Calculated change in volume per atom, substitution energy, density of states near the Fermi level and distance to the site's neighbours: point defects in crystals that contain carbon

Each row holds one of 15 point defects in crystals that contain carbon. The columns give change in volume per atom, substitution energy, density of states near the Fermi level and distance to the site's neighbours. The values come from calculations with r2SCAN+D3(BJ)-ATM in the unnamed code.

```
crystal    crystal structure                      defect  change in volume (%)  substitution energy (eV)  DOS within 0.4 eV of the Fermi level (states/eV per atom)  mean distance to neighbours (Å)
Zr3CN                    R3c   O-doped, cell of 30 atoms                 −0.64                    −4.201                                                       0.54                             2.31
Ti5C2N3                 C2/m   O-doped, cell of 30 atoms                 −0.21                    −3.624                                                       0.33                             2.20
Ti2GaC              P6_3/mmc   N-doped, cell of 32 atoms                 −0.68                    −2.127                                                       0.35                             2.09
V2AlC               P6_3/mmc   N-doped, cell of 32 atoms                 −0.34                    −1.295                                                       0.53                             1.99
Si3Ge2C                   Cm  Al-doped, cell of 36 atoms                  0.18                    −0.196                                                       0.06                             2.01
NbSiC2                  P3m1  Ta-doped, cell of 32 atoms                 −0.02                    −0.171                                                       0.24                             2.06
Ga2Mo2C             P6_3/mmc  Al-doped, cell of 40 atoms                 −0.01                     0.034                                                       0.39                             2.88
Si2GeSnC2               Imm2  Ga-doped, cell of 30 atoms                  0.80                     0.359                                                       0.13                             2.01
TaSiC2                  P3m1   P-doped, cell of 48 atoms                  2.05                     0.488                                                       0.14                             2.18
HfTaC2                  R-3m   B-doped, cell of 28 atoms                  0.65                     0.588                                                       0.25                             2.29
WSiC2                   P3m1  Ga-doped, cell of 48 atoms                  0.82                     1.037                                                       0.32                             2.02
Nb2CN                  P-6m2   B-doped, cell of 48 atoms                  0.48                     1.470                                                       0.50                             2.26
Si4GeC3                 Amm2  Sn-doped, cell of 32 atoms                  0.95                     2.283                                                       0.10                             2.43
Hf4CN2                 I-4m2  Sn-doped, cell of 35 atoms                  0.97                     3.854                                                       0.40                             2.45
TiTaCN                   R3m  Bi-doped, cell of 28 atoms                  3.69                     7.550                                                       0.30                             2.35
```

Of the crystals in the table, Bi-doped TiTaCN has the highest substitution energy, at 7.550 eV. The lowest substitution energy belongs to O-doped Zr3CN, at −4.201 eV. The table shows a tendency. As the change in volume per atom grows, the substitution energy mostly grows as well. The tendency fails for P-doped TaSiC2 and B-doped Nb2CN. The change in volume per atom is 2.05 % for P-doped TaSiC2 and 0.48 % for B-doped Nb2CN. The substitution energy is 0.488 eV for P-doped TaSiC2 and 1.470 eV for B-doped Nb2CN, so that of P-doped TaSiC2 is lower. Split the table by whether the crystals contain tantalum. The 3 that do have a mean substitution energy of 2.875 eV. The others have a mean of −0.215 eV. Each defect is neutral. Atoms added or removed are taken from or given to the pure elements.